# Crystals that contain germanium: effective electron mass and band gap

For 10 crystals that contain germanium I computed the effective electron mass and band gap with PW91 in SIESTA 5.4.2, and the results are collected in the table below. The crystal structures were relaxed beforehand with PBEsol.

```
crystal,electron mass (mₑ),band gap (eV)
ZrSi2GeO8 (C2),0.742,4.44
Hf2GeO6 (C2),0.603,4.14
Mg2ZrGeO6 (Pmm2),0.402,2.52
Ge3Sn3N8 (P-6),0.167,0.80
SiGe3Sn2N8 (Pm),0.228,1.40
Si7Ge5 (P3m1),0.244,0.38
HfSiGeO6 (P1),0.613,4.52
Ge3SnO8 (R-3),0.146,1.04
In2SiGeO7 (Cm),0.298,2.46
TlAgGe2O6 (R-3),0.287,0.47
```

ZrSi2GeO8 has the largest effective electron mass in the table at 0.742 mₑ, while Ge3SnO8 has the smallest at 0.146 mₑ. Crystals with a larger effective electron mass tend to have a larger band gap as well, though the trend is not strict.

One pair that goes against the trend is Si7Ge5 and Ge3SnO8. The effective electron mass is 0.244 mₑ for Si7Ge5 and 0.146 mₑ for Ge3SnO8, while the band gap is 0.38 eV and 1.04 eV, so the band gap of Si7Ge5 is smaller despite its larger effective electron mass. The mean effective electron mass is 0.180 mₑ over the 3 crystals that contain tin and 0.456 mₑ over the others.